**A table of work function and density of states near the Fermi level for films that contain selenium**

For each of 10 films that contain selenium, the table shows the work function and density of states near the Fermi level. These are calculated values (PBEsol, SIESTA).

```
crystal	crystal structure	film	work function (eV)	DOS within 0.2 eV of the Fermi level (states/eV per atom)
PdSe2(001)	Pa-3	15.8 Å	4.886	0.57
Cu3Se2(100)	P-42_1m	6.2 Å	5.417	0.73
Ni5P8Se2(001)	–	14 Å, Se at the surface	4.674	0.35
AuSe(010)	C2/m	7.5 Å	4.809	0.31
TlCu2Se2(101)	I4/mmm	11.0 Å	5.210	0.45
PdTeSe(11-20)	P3m1	7.8 Å	4.683	0.53
CoNiSe4(110)	P2/m	5.8 Å	4.822	0.83
MnSe2(001)	Pa-3	8.7 Å	4.709	0.64
NiPt2Te2Se(100)	–	8 Å, Se at the surface	4.856	0.46
KNi2Se2(100)	I4/mmm	5.8 Å	3.433	1.23
```

The largest work function belongs to Cu3Se2(100) (5.417 eV), the smallest work function to KNi2Se2(100) (3.433 eV). Knowing the work function of a crystal in this table says little about its density of states near the Fermi level.